Values of distance to the site's neighbours and change in volume per atom in point defects in crystals that contain silicon

Calculations with PET-OMat-S, run in UPET, provide the distance to the site's neighbours and change in volume per atom of the 16 point defects in crystals that contain silicon below.

```json
[
  {"crystal": "In2Si2O7", "crystal structure": "C2/m", "defect": "4.76% N", "mean distance to neighbours (Å)": 1.68, "change in volume (%)": 0.420},
  {"crystal": "Ti2Si3C5", "crystal structure": "R3m", "defect": "6.67% N", "mean distance to neighbours (Å)": 1.95, "change in volume (%)": -0.724},
  {"crystal": "TaSi3C4", "crystal structure": "P3m1", "defect": "Ga-doped, cell of 32 atoms", "mean distance to neighbours (Å)": 2.04, "change in volume (%)": 1.478},
  {"crystal": "Si2GeC", "crystal structure": "P3m1", "defect": "N-doped, cell of 36 atoms", "mean distance to neighbours (Å)": 2.06, "change in volume (%)": 0.589},
  {"crystal": "Si3Ge2", "crystal structure": "C2/m", "defect": "8.33% B", "mean distance to neighbours (Å)": 2.10, "change in volume (%)": -4.370},
  {"crystal": "Si5GeN8", "crystal structure": "I-4", "defect": "S-doped, cell of 28 atoms", "mean distance to neighbours (Å)": 2.13, "change in volume (%)": 4.121},
  {"crystal": "ZnSiO3", "crystal structure": "R-3", "defect": "Ag-doped, cell of 40 atoms", "mean distance to neighbours (Å)": 2.17, "change in volume (%)": 2.428},
  {"crystal": "NbSiC2", "crystal structure": "P3m1", "defect": "Zr-doped, cell of 36 atoms", "mean distance to neighbours (Å)": 2.19, "change in volume (%)": 0.830},
  {"crystal": "SiGe2C", "crystal structure": "Pmm2", "defect": "12.5% P", "mean distance to neighbours (Å)": 2.42, "change in volume (%)": 3.462},
  {"crystal": "Cu2HgSiTe4", "crystal structure": "I-42m", "defect": "As-doped, cell of 32 atoms", "mean distance to neighbours (Å)": 2.44, "change in volume (%)": -1.598},
  {"crystal": "Si5Ge7", "crystal structure": "C2", "defect": "6.67% Ga", "mean distance to neighbours (Å)": 2.44, "change in volume (%)": 0.578},
  {"crystal": "Ni4Si3Ge", "crystal structure": "R3", "defect": "12.5% Fe", "mean distance to neighbours (Å)": 2.61, "change in volume (%)": -0.990},
  {"crystal": "Mo5Si3", "crystal structure": "I4/mcm", "defect": "Ga-doped, cell of 32 atoms", "mean distance to neighbours (Å)": 2.61, "change in volume (%)": 0.532},
  {"crystal": "W3Si4Ge2", "crystal structure": "I4/mmm", "defect": "10% Al", "mean distance to neighbours (Å)": 2.68, "change in volume (%)": -0.087},
  {"crystal": "Pt2SiGe", "crystal structure": "Pm", "defect": "Pd-doped, cell of 32 atoms", "mean distance to neighbours (Å)": 2.72, "change in volume (%)": -0.077},
  {"crystal": "PtSi", "crystal structure": "Pnma", "defect": "12.5% Sb", "mean distance to neighbours (Å)": 2.79, "change in volume (%)": 5.126}
]
```

- The table places PtSi with 12.5% Sb at the top in distance to the site's neighbours with 2.79 Å and In2Si2O7 with 4.76% N at the bottom with 1.68 Å.
- In these crystals, the change in volume per atom does not follow the distance to the site's neighbours in any clear way.
- Si3Ge2 with 8.33% B and S-doped Si5GeN8 have nearly the same distance to the site's neighbours (2.10 Å and 2.13 Å) but clearly different changes in volume per atom (-4.370 % and 4.121 %).